### Calculated lattice parameter a, density and formation energy of crystals of space group Immm that contain tellurium

The table lists the calculated lattice parameter a, density and formation energy of 8 crystals of space group Immm that contain tellurium, obtained with PBEsol in SIESTA. Mean atomic masses derive from the formulas, not from the calculations.

| crystal | a (Å) | density (g/cm³) | formation energy (eV/atom) | mean atomic mass (u) |
|---|---|---|---|---|
| Mg3Te2Se | 4.090 | 4.62 | −0.9853 | 67.85 |
| Zn3Te2Se | 3.900 | 6.77 | −0.2110 | 88.39 |
| MgPb2TeSe2 | 4.265 | 7.20 | −0.6972 | 120.71 |
| Cd3Te2Se | 4.141 | 7.25 | −0.3198 | 111.90 |
| BiSbTe3 | 4.195 | 7.47 | −0.0510 | 142.71 |
| ZnPb2TeSe2 | 4.182 | 7.92 | −0.3996 | 127.55 |
| CdPb2TeSe2 | 4.313 | 7.97 | −0.4685 | 135.39 |
| HgPb2TeSe2 | 4.349 | 8.82 | −0.3928 | 150.09 |

Zn3Te2Se has the smallest lattice parameter a (3.900 Å), and HgPb2TeSe2 the largest (4.349 Å). A larger lattice parameter a tends to go with a higher mean atomic mass. The tendency does not hold for Mg3Te2Se and Zn3Te2Se: the lattice parameter a of Mg3Te2Se is larger (4.090 Å against 3.900 Å), while its mean atomic mass is lower (67.85 u against 88.39 u). The 4 crystals that contain lead have a mean lattice parameter a of 4.277 Å, the others one of 4.082 Å. The series ZnPb2TeSe2 4.182 Å, CdPb2TeSe2 4.313 Å, HgPb2TeSe2 4.349 Å, differing by one element down a group, shows a lattice parameter a rising at every step.